The table below gives mean nearest-neighbour distance and entropy at 298 K for 15 crystals of two elements, all calculated with PBEsol using VASP 6.6.1.

| crystal | mean nearest-neighbour distance (Å) | entropy at 298 K (J/(K·mol of atoms)) |
|---|---|---|
| LaB6 (Pm-3m) | 1.847 | 11.96 |
| Si7C (P-4m2) | 2.211 | 18.13 |
| Si3Sn (Fmm2) | 2.415 | 26.32 |
| V3Ir (Pm-3n) | 2.435 | 26.89 |
| V3Au (Pm-3n) | 2.475 | 31.39 |
| TaW2 (Fmmm) | 2.728 | 33.43 |
| MgPd3 (Cu3Au type) | 2.761 | 34.20 |
| TaNb (CsCl type) | 2.837 | 38.35 |
| PdSb (NiAs type) | 2.740 | 42.08 |
| HfAu (P4/nmm) | 2.822 | 42.47 |
| PdTe (NiAs type) | 2.781 | 43.85 |
| LuAg2 (I4/mmm) | 2.946 | 44.13 |
| PtSb (NiAs type) | 2.748 | 44.25 |
| PbCl2 (fluorite) | 2.997 | 45.29 |
| BaZn (CsCl type) | 3.454 | 53.17 |

- Of all entries, BaZn has the highest entropy at 298 K, at 53.17 J/(K·mol of atoms), and LaB6 has the lowest, at 11.96 J/(K·mol of atoms).
- Crystals with a larger mean nearest-neighbour distance mostly have a higher entropy at 298 K as well, though not in every case.
- One exception is TaNb: its mean nearest-neighbour distance is larger than that of PtSb (2.837 Å against 2.748 Å), yet its entropy at 298 K is lower (38.35 J/(K·mol of atoms) against 44.25 J/(K·mol of atoms)).
- A further case is MgPd3 compared with PdSb. Its mean nearest-neighbour distance is larger (2.761 Å versus 2.740 Å), and still the entropy at 298 K comes out lower for MgPd3, at 34.20 J/(K·mol of atoms) against 42.08 J/(K·mol of atoms) for PdSb.